**Volume per atom, bulk modulus and shear modulus of crystals that contain silicon**

The table lists the volume per atom, bulk modulus and shear modulus of 13 crystals that contain silicon, calculated with PBEsol in VASP.

```
crystal        structure  volume per atom (Å³)  bulk modulus (GPa)  shear modulus (GPa)
CdSiAs2            I-42d                  23.8                67.2                32.25
Be2SiSnSb2As2         P1                  23.0                64.3                40.99
CuSi2P3             Imm2                  17.7               104.8                56.07
NiPtSiGe            Pmm2                  13.7               171.7                58.74
ThHfSi2O8          I-4m2                  12.0               196.9                77.67
ZrSi3Ge2N8            C2                  11.0               186.8                88.38
Si3SnC2             P321                  14.5               137.0                92.07
ZnSiO3              Imm2                   8.8               213.9                95.06
Ru2SiGe           P4/mmm                  12.9               255.5               102.14
ZrSiO4            I4_1/a                   9.8               243.5               110.01
Si5SnC6             P31m                  11.1               205.5               161.83
CrSi2             P6_422                  11.6               211.2               167.20
W2MoSi6             Fmmm                  13.4               228.6               197.22
```

CdSiAs2 has the largest volume per atom in the table, 23.8 Å³, and ZnSiO3 the smallest, 8.8 Å³. A larger volume per atom mostly goes with a lower bulk modulus in this table. Compare W2MoSi6 with ZrSi3Ge2N8. The volume per atom of W2MoSi6 is larger (13.4 Å³ against 11.0 Å³), while its bulk modulus is higher (228.6 GPa against 186.8 GPa). Likewise, Ru2SiGe does not fit the pattern when set beside ZnSiO3. Its volume per atom is larger (12.9 Å³ against 8.8 Å³), yet the bulk modulus of Ru2SiGe is higher than that of ZnSiO3, 255.5 GPa against 213.9 GPa. Averaged over the 3 crystals that contain oxygen, the volume per atom is 10.2 Å³, compared with 15.3 Å³ for the rest.

Keep in mind that some of these crystals exist only on paper. Whether each of them can be made is not something these calculations tell us.